Table of change in volume per atom and distance to the site's neighbours for antimony-doped crystals that contain oxygen

I ran MACE-MPA-0 calculations in MACE for 10 antimony-doped crystals that contain oxygen, and the table collects the resulting change in volume per atom and distance to the site's neighbours.

```
crystal    crystal structure                      defect  change in volume (%)  mean distance to neighbours (Å)
ZrTiNi2O6                 R3  Sb-doped, cell of 40 atoms                   3.2                            2.276
SiO2                  P6_322  Sb-doped, cell of 36 atoms                   2.7                            1.999
MgCdO2                  P3m1  Sb-doped, cell of 36 atoms                   2.5                            2.174
HfVO4                 Pmn2_1  Sb-doped, cell of 24 atoms                   2.4                            2.017
TiO2                P4_2/mnm  Sb-doped, cell of 24 atoms                   2.4                            2.021
SiGeN2O                   Cm  Sb-doped, cell of 35 atoms                   2.2                            1.984
TiMnO3                   R-3  Sb-doped, cell of 40 atoms                   1.5                            2.029
ZrO2                  Pca2_1  Sb-doped, cell of 48 atoms                   0.5                            2.175
HfSnO4              I4_1/amd  Sb-doped, cell of 24 atoms                   0.2                            2.276
Ba2ZrO4               I4/mmm  Sb-doped, cell of 35 atoms                  -0.1                            2.041
```

Sb-doped ZrTiNi2O6 has the largest change in volume per atom, at 3.2 %, while Sb-doped Ba2ZrO4 has the smallest, at -0.1 %. I could not see any consistent connection between the changes in volume per atom and the distances to the site's neighbours in this set.